Calculated formation energy, density of states near the Fermi level and mean nearest-neighbour distance are given for 9 crystals that contain platinum, using RPBE as implemented in SIESTA 5.4.2.

```
crystal          formation energy (eV/atom)  DOS within 0.2 eV of the Fermi level (states/eV per atom)  mean nearest-neighbour distance (Å)
PtSi (Pnma)                          -0.618                                                      0.246                                 2.45
PdPtSi (Pm)                          -0.642                                                      0.212                                 2.49
Pd4PtRuSi3 (Pm)                      -0.538                                                      0.408                                 2.45
PtIrSi (Pm)                          -0.478                                                      0.603                                 2.42
Al4CuPt (I422)                       -0.446                                                      0.393                                 2.61
PdPtBr8 (Imm2)                       -0.335                                                      1.044                                 2.51
NiPtSi (Pm)                          -0.578                                                      0.255                                 2.35
Pt4Si3Ge (Pm)                        -0.570                                                      0.251                                 2.47
Ni3PtSn4 (R3m)                       -0.090                                                      0.433                                 2.69
```

Crystals with a higher density of states near the Fermi level tend to have a higher formation energy as well. This does not hold for Pd4PtRuSi3 and Al4CuPt: Pd4PtRuSi3 has the higher density of states near the Fermi level (0.408 states/eV per atom against 0.393 states/eV per atom), but its formation energy is lower (-0.538 eV/atom against -0.446 eV/atom). The 6 crystals that contain silicon have a mean density of states near the Fermi level of 0.329 states/eV per atom, the others 0.623 states/eV per atom.